**Table: maximum atomic spin moment and formation energy for crystals that contain molybdenum**

For this entry we calculated the maximum atomic spin moment and formation energy of 6 crystals that contain molybdenum, using PBEsol as implemented in GPAW 26.7.0. The mean atomic mass is not a calculated result. It follows directly from the formula.

| crystal | mean atomic mass (u) | max. spin moment of an atom (μB) | formation energy (eV/atom) |
|---|---|---|---|
| ZrCuMoO6 (P4_2nm) | 38.5 | 0.583 | -2.070 |
| HfTi2MoO8 (Cmmm) | 41.5 | 1.266 | -2.848 |
| Nb2VMoO6 (R3) | 42.9 | 1.487 | -2.199 |
| HfMoN2F2 (P-4m2) | 56.7 | 1.597 | -1.553 |
| MnMoS3 (P2_1/m) | 49.4 | 1.726 | -0.750 |
| MnMoO4 (Cmmm) | 35.8 | 2.330 | -1.856 |

Of all the entries, MnMoS3 has the highest formation energy, at -0.750 eV/atom, and HfTi2MoO8 has the lowest, at -2.848 eV/atom. Crystals with a larger maximum atomic spin moment tend to have a higher formation energy as well, though this is a tendency and not a strict rule. Take HfTi2MoO8 (maximum atomic spin moment 1.266 μB, formation energy -2.848 eV/atom) and ZrCuMoO6 (maximum atomic spin moment 0.583 μB, formation energy -2.070 eV/atom). The first has the larger maximum atomic spin moment, but its formation energy is lower, which goes against the trend.